## Computed degree of spin polarisation near the Fermi level and density of crystals of space group C2/m

The table lists 9 crystals of space group C2/m together with their degree of spin polarisation near the Fermi level and density, calculated with PBEsol in Quantum ESPRESSO 7.5. No calculation enters the mean atomic mass, which is given by the formula of each crystal.

\begin{tabular}{lrrr}
\hline
crystal & mean atomic mass (u) & degree of spin polarisation (\%) & density (g/cm³) \\
\hline
CrNiB8 & 19.7 & 2.12 & 4.4 \\
Mn4FeNiB4 & 37.8 & 15.55 & 7.3 \\
Cr3S4 & 40.6 & 1.95 & 4.6 \\
Cr3Fe4 & 54.2 & 23.07 & 8.2 \\
CrFe4 & 55.1 & 29.71 & 8.3 \\
Fe2Co5 & 58.1 & 63.97 & 9.0 \\
Co6Pd & 65.7 & 74.59 & 9.8 \\
Nb2Co7 & 66.5 & 52.31 & 9.4 \\
Ta2MnCrW2 & 139.4 & 18.66 & 15.4 \\
\hline
\end{tabular}

A higher degree of spin polarisation near the Fermi level goes, as a rule, with a higher density. The tendency does not hold for Fe2Co5 and Ta2MnCrW2. With a degree of spin polarisation near the Fermi level of 63.97 %, Fe2Co5 exceeds Ta2MnCrW2 (18.66 %), but the density of Fe2Co5, 9.0 g/cm³, is lower than that of Ta2MnCrW2, 15.4 g/cm³. The highest degree of spin polarisation near the Fermi level in the table belongs to Co6Pd, with 74.59 %, and the lowest to Cr3S4, with 1.95 %.